Computed lattice parameter a and maximum zone-centre phonon frequency without LO shift of selected crystals of space group F-43m that contain palladium

Calculations with PBE in GPAW 26.7.0 supplied the lattice parameter a and maximum zone-centre phonon frequency without LO shift shown below for 9 crystals of space group F-43m that contain palladium.

| crystal | a (Å) | max. phonon at Γ, no LO shift (cm⁻¹) |
|---|---|---|
| LuZnAlPd | 6.55 | 200.73 |
| YZnAlPd | 6.64 | 208.95 |
| ScZnAlPd | 6.39 | 250.23 |
| LiMgHgPd | 6.53 | 331.12 |
| LiMgCdPd | 6.51 | 338.34 |
| LiMgAuPd | 6.40 | 348.25 |
| Li2InPd | 6.41 | 366.16 |
| Li2GaPd | 6.11 | 408.98 |
| Li2AlPd | 6.12 | 424.51 |

Of the crystals listed, Li2AlPd has the highest maximum zone-centre phonon frequency without LO shift, at 424.51 cm⁻¹, and LuZnAlPd the lowest, at 200.73 cm⁻¹. On the whole, the lattice parameter a is smaller where the maximum zone-centre phonon frequency without LO shift is higher. One exception is LiMgCdPd: its maximum zone-centre phonon frequency without LO shift of 338.34 cm⁻¹ is higher than the 250.23 cm⁻¹ of ScZnAlPd, but its lattice parameter a, 6.51 Å, is larger than that of ScZnAlPd, 6.39 Å. Descending a group in one element gives the series Li2AlPd 424.51 cm⁻¹, Li2GaPd 408.98 cm⁻¹, Li2InPd 366.16 cm⁻¹, and the maximum zone-centre phonon frequency without LO shift falls at every step.